Maximum shift of a host atom and density of states near the Fermi level across point defects in crystals that contain tin

For 14 point defects in crystals that contain tin, LDA calculations in CP2K 2026.2 yield the maximum shift of a host atom and density of states near the Fermi level shown in the table.

\begin{tabular}{lrrrr}
\hline
crystal & crystal structure & defect & max. shift of a host atom (Å) & DOS within 0.4 eV of the Fermi level (states/eV per atom) \\
\hline
Si3Sn & P-6m2 & Sn vacancy, cell of 31 atoms & 2.7 & 0.17 \\
Ge9Sn & R3m & Ge vacancy (site 2 of 9), cell of 29 atoms & 2.0 & 0.22 \\
SiGeSn & P3m1 & Si vacancy (next to 3 Si and 1 Sn), cell of 23 atoms & 2.0 & 0.27 \\
Si5Ge3SnC3 & Cm & Si vacancy (site 1 of 5), cell of 23 atoms & 0.9 & 0.17 \\
GeSn & P3m1 & Sn vacancy (site 1 of 3), cell of 23 atoms & 0.5 & 0.21 \\
CdSn5O6 & Pmm2 & Sn vacancy (site 3 of 3), cell of 23 atoms & 0.4 & 0.16 \\
Ge2Sn3C & P3m1 & Ge-on-C antisite, cell of 24 atoms & 0.3 & 0.11 \\
Si5Ge2SnC4 & Cm & Sn-on-Si antisite (site 1 of 5), cell of 24 atoms & 0.2 & 0.17 \\
SnGeSiC & P3m1 & Sn-on-Ge antisite, cell of 36 atoms & 0.1 & 0.08 \\
TiSnSe4 & P-3m1 & Sn-on-Ti antisite, cell of 24 atoms & 0.1 & 0.27 \\
Ge3Sn & P3m1 & Sn-on-Ge antisite (site 5 of 6), cell of 32 atoms & 0.1 & 0.15 \\
SiGe3Sn2 & P3m1 & Ge-on-Si antisite, cell of 24 atoms & 0.0 & 0.06 \\
SiGe2Sn & P3m1 & Si-on-Ge antisite (site 4 of 4), cell of 32 atoms & 0.0 & 0.15 \\
SnO & P4/nmm & O vacancy, cell of 31 atoms & 0.0 & 0.08 \\
\hline
\end{tabular}

Crystals with a higher density of states near the Fermi level mostly have a larger maximum shift of a host atom as well. The Sn-on-Ti antisite in TiSnSe4 and the Sn vacancy in Si3Sn go the other way. The Sn-on-Ti antisite in TiSnSe4 has the higher density of states near the Fermi level, 0.27 states/eV per atom against 0.17 states/eV per atom, and still its maximum shift of a host atom is smaller, 0.1 Å against 2.7 Å.